Table of mean nearest-neighbour distance, minimum direct gap and density for crystals that contain sulfur

All 8 crystals that contain sulfur in the table were calculated in VASP with rev-vdW-DF2, and the mean nearest-neighbour distance, minimum direct gap and density given are the resulting values.

| crystal | mean nearest-neighbour distance (Å) | minimum direct gap (eV) | density (g/cm³) |
|---|---|---|---|
| SnPb3S4 (P4mm) | 2.821 | 0.791 | 7.0 |
| Zr2PtS6 (P-31m) | 2.472 | 1.250 | 4.9 |
| BeS (NiAs type) | 2.311 | 3.558 | 2.8 |
| Ge4SnTe4S (R3m) | 2.830 | 0.606 | 5.8 |
| Ga2TeS2 (I4_1md) | 2.362 | 2.052 | 4.3 |
| In2S3 (R-3m) | 2.595 | 0.887 | 4.8 |
| GeS2 (P3_121) | 2.252 | 1.813 | 3.3 |
| ZnPb4Se4S (I4mm) | 2.771 | 0.726 | 7.6 |

On the whole, crystals with a larger minimum direct gap have a smaller mean nearest-neighbour distance, though the trend is not strict. Comparing SnPb3S4 and ZnPb4Se4S shows an exception. The minimum direct gap is larger for SnPb3S4 (0.791 eV) than for ZnPb4Se4S (0.726 eV). The mean nearest-neighbour distance, however, is larger for SnPb3S4 (2.821 Å) than for ZnPb4Se4S (2.771 Å). The minimum direct gap ranges from 0.606 eV for Ge4SnTe4S up to 3.558 eV for BeS.